## Band gap and mean nearest-neighbour distance of films that contain oxygen: calculated values

We calculated the band gap and mean nearest-neighbour distance of 9 films that contain oxygen using PBE as implemented in Quantum ESPRESSO. The table below collects the values.

```json
[
  {"crystal": "TiWO5(100)", "crystal structure": "Pmn2_1", "film": "3.8 Å", "band gap (eV)": 2.703, "mean nearest-neighbour distance (Å)": 1.7791},
  {"crystal": "ZrTiO4(100)", "crystal structure": "Pmn2_1", "film": "7.9 Å", "band gap (eV)": 3.788, "mean nearest-neighbour distance (Å)": 1.8630},
  {"crystal": "TiO2(001)", "crystal structure": "C2/m", "film": "12.7 Å", "band gap (eV)": 2.534, "mean nearest-neighbour distance (Å)": 1.8636},
  {"crystal": "AlGaO3(0001)", "crystal structure": "R-3", "film": "13.4 Å", "band gap (eV)": 3.579, "mean nearest-neighbour distance (Å)": 1.8769},
  {"crystal": "NaAgO(110)", "crystal structure": "half-Heusler", "film": "6.0 Å", "band gap (eV)": 0.463, "mean nearest-neighbour distance (Å)": 2.1662},
  {"crystal": "Y2O3(010)", "crystal structure": "Pbcn", "film": "11.6 Å", "band gap (eV)": 2.845, "mean nearest-neighbour distance (Å)": 2.2107},
  {"crystal": "Ca4ZnO5(110)", "crystal structure": "I4/m", "film": "10.6 Å", "band gap (eV)": 2.234, "mean nearest-neighbour distance (Å)": 2.2119},
  {"crystal": "YO(001)", "crystal structure": "rock salt", "film": "9.6 Å", "band gap (eV)": 0.000, "mean nearest-neighbour distance (Å)": 2.3213},
  {"crystal": "La2SO2(11-20)", "crystal structure": "P-3m1", "film": "6.1 Å", "band gap (eV)": 2.214, "mean nearest-neighbour distance (Å)": 2.4436}
]
```

Crystals with a larger mean nearest-neighbour distance mostly had a smaller band gap. The tendency did not hold for AlGaO3(0001) and TiWO5(100). Although AlGaO3(0001) had the larger mean nearest-neighbour distance, 1.8769 Å against 1.7791 Å, its band gap was larger (3.579 eV against 2.703 eV).